This table holds calculated estimated Vickers hardness and Debye temperature for 11 crystals that contain indium. The method is PET-MAD-S 1.6, the program UPET. The formula alone fixes the mean atomic mass, so it is not a result of the calculations.

```
crystal             estimated Vickers hardness (GPa)  mean atomic mass (u)  elastic Debye temperature (K)
AlGaIn4Sb6 (Cm)                                    4                 107.2                         214.31
Ga3InSb4 (P3m1)                                    4                 101.4                         234.30
In10Sb3As6P (P1)                                   4                  99.7                         221.47
Ga2In4Sb3As3 (Cm)                                  4                  99.1                         230.83
In10SbAs6P3 (P1)                                   4                  90.6                         238.47
In2AsP (C2)                                        4                  83.9                         252.77
Ga4InSb3P2 (Imm2)                                  5                  82.1                         280.76
Ga4In4As3P5 (P1)                                   6                  69.9                         315.26
Al3Ga2InAs3P3 (Cm)                                 6                  54.4                         370.85
Al2InAsP2 (P3m1)                                   6                  50.9                         368.70
InBP2 (R3m)                                        7                  46.9                         427.98
```

InBP2 has the highest Debye temperature, 427.98 K, and AlGaIn4Sb6 the lowest, 214.31 K. A higher mean atomic mass tends to go with a lower Debye temperature. One exception is Ga3InSb4. Its mean atomic mass is higher than that of In10Sb3As6P, 101.4 u against 99.7 u, but its Debye temperature is higher, 234.30 K against 221.47 K.